I ran PBEsol calculations in the unnamed plane-wave code for 10 point defects in crystals that contain scandium, and the table gives their maximum atomic spin moment and substitution energy.

```
crystal    crystal structure                                                               defect  max. spin moment of an atom (μB)  substitution energy (eV)
ScN              zinc blende                                           Cd-doped, cell of 32 atoms                              0.11                       5.6
Sc2AlInO6                 R3                                           Cd-doped, cell of 40 atoms                              0.12                       6.8
ScInN2                Pmn2_1                                            C-doped, cell of 32 atoms                              0.47                       4.4
Sc2AlGaO6                 R3                                           Si-doped, cell of 40 atoms                              0.07                       0.2
ScAl                    R-3m  Fe-doped, +4.5% biaxial strain in the (111) plane, cell of 32 atoms                              1.77                       0.8
ScInSi2O7                 C2                                           Cd-doped, cell of 44 atoms                              0.12                       3.0
YScSi2O7                  C2                                           Bi-doped, cell of 33 atoms                              0.31                       7.9
ScTe               NiAs type   Ti-doped, +1% biaxial strain in the (0001) plane, cell of 36 atoms                              1.04                       1.3
LaSc2RuO6                 R3                                           Ge-doped, cell of 40 atoms                              0.40                      -2.4
ScNbO4                  P2/c                                           Ca-doped, cell of 24 atoms                              0.09                       3.8
```

Of the crystals in the table, Bi-doped YScSi2O7 has the highest substitution energy, at 7.9 eV, and Ge-doped LaSc2RuO6 has the lowest substitution energy, at -2.4 eV. I see no clear connection between the substitution energy and the maximum atomic spin moment of these crystals. I treat the defects as neutral and give their energies for atoms exchanged with the pure elements.